The table below holds calculated values of change in volume per atom and distance to the site's neighbours for 8 point defects in crystals that contain aluminium. All of them come from PBE runs in VASP 6.6.1.

\begin{tabular}{lrrrr}
\hline
crystal & crystal structure & defect & change in volume (\%) & mean distance to neighbours (Å) \\
\hline
AlGaO3 & C2/m & 25\% Pb & 7.5 & 2.15 \\
AlRu & CsCl type & Mn-doped, cell of 32 atoms & 0.1 & 2.65 \\
AlGaSbAs & Pmm2 & Cd-doped, cell of 32 atoms & 1.0 & 2.72 \\
VAlFe2 & Immm & 25\% Zn, +2\% biaxial strain in the (110) plane & 2.5 & 2.54 \\
AlCo & CsCl type & 12.5\% Ru & 2.4 & 2.51 \\
Zn2Al5 & C2/m & 6.67\% Ge & 0.7 & 2.87 \\
AlIn7N8 & P-42m & 7.14\% Hg & 0.7 & 2.31 \\
AlN & zinc blende & 3.7\% Zn & 0.6 & 2.02 \\
\hline
\end{tabular}

The table reveals no clear link between the change in volume per atom and the distance to the site's neighbours. AlGaO3 with 25% Pb has the largest change in volume per atom in the table, 7.5 %, and Mn-doped AlRu the smallest, 0.1 %.